A computational survey of elastic constant C12 and transverse speed of sound in crystals that contain indium

I calculated the elastic constant C12 and transverse speed of sound of 11 crystals that contain indium with PBEsol in the unnamed code and list the results in the table below.

```
crystal,structure,C12 (GPa),transverse speed of sound (km/s)
GaIn5N6,P31m,110,3.0
ThInTe,P4/nmm,81,2.0
In2CoCu,Heusler,116,2.0
GaInSb2,P3m1,32,2.0
ScGa2InO6,P-3m1,153,3.7
In2Cu2Au,P3m1,99,1.9
InMo3,P4/mmm,169,2.8
ScAlInN3,P-3m1,130,4.8
GaIn3Cd2O8,R-3m,121,2.6
LiInCo4Se8,F-43m,67,2.3
In2Cd,antifluorite,39,0.9
```

As a rule, though not without exceptions, the crystals with a higher transverse speed of sound are also those whose elastic constant C12 is higher. An exception: GaIn5N6 has a higher transverse speed of sound than GaIn3Cd2O8 (3.0 km/s against 2.6 km/s), yet its elastic constant C12 of 110 GPa is lower than the 121 GPa of GaIn3Cd2O8. I find the highest transverse speed of sound for ScAlInN3 and the lowest for In2Cd, at 4.8 km/s and 0.9 km/s respectively. Whether all of these crystals can actually be made is not addressed by the calculations, and some of them exist only on paper.